For 13 point defects in crystals that contain oxygen, I computed the change in volume per atom and density of states near the Fermi level with the unnamed code at the HSE06 level, and the results are collected in the following table.

<table>
<tr><th>crystal</th><th>crystal structure</th><th>defect</th><th>change in volume (%)</th><th>DOS within 0.4 eV of the Fermi level (states/eV per atom)</th></tr>
<tr><td>NbO</td><td>Pm-3m</td><td>8.33% W</td><td>-0.65</td><td>0.30</td></tr>
<tr><td>Ti2O3</td><td>R-3c</td><td>16.7% F</td><td>1.72</td><td>0.21</td></tr>
<tr><td>MgCu2O3</td><td>Pmmn</td><td>As-doped, cell of 48 atoms</td><td>4.06</td><td>0.20</td></tr>
<tr><td>Sr2RuO4</td><td>I4/mmm</td><td>Sb-doped, cell of 35 atoms</td><td>2.07</td><td>0.15</td></tr>
<tr><td>VO2</td><td>P4_2/mnm</td><td>S-doped, cell of 24 atoms</td><td>14.37</td><td>0.00</td></tr>
<tr><td>Sr2Cu3O5</td><td>Cmmm</td><td>Ag-doped, cell of 40 atoms</td><td>0.72</td><td>0.16</td></tr>
<tr><td>Sc6In2O</td><td>Fm-3m</td><td>Pb-doped, cell of 36 atoms</td><td>0.17</td><td>0.86</td></tr>
<tr><td>RuO2</td><td>rutile</td><td>12.5% Zr</td><td>3.43</td><td>0.24</td></tr>
<tr><td>SrCuO2</td><td>P4/mmm</td><td>12.5% Al</td><td>0.33</td><td>0.13</td></tr>
<tr><td>CdO</td><td>rock salt</td><td>12.5% As</td><td>9.11</td><td>0.26</td></tr>
<tr><td>CaCu2O3</td><td>Pmmn</td><td>16.7% H</td><td>-3.20</td><td>0.14</td></tr>
<tr><td>Ba6NO3F2</td><td>C2/m</td><td>Cs-doped, cell of 36 atoms</td><td>1.55</td><td>0.15</td></tr>
<tr><td>Zr4O</td><td>R-3</td><td>Cl-doped, cell of 30 atoms</td><td>2.42</td><td>0.45</td></tr>
</table>

The density of states near the Fermi level ranges from 0.00 states/eV per atom for S-doped VO2 to 0.86 states/eV per atom for Pb-doped Sc6In2O. No clear trend links the densities of states near the Fermi level in the table to the changes in volume per atom.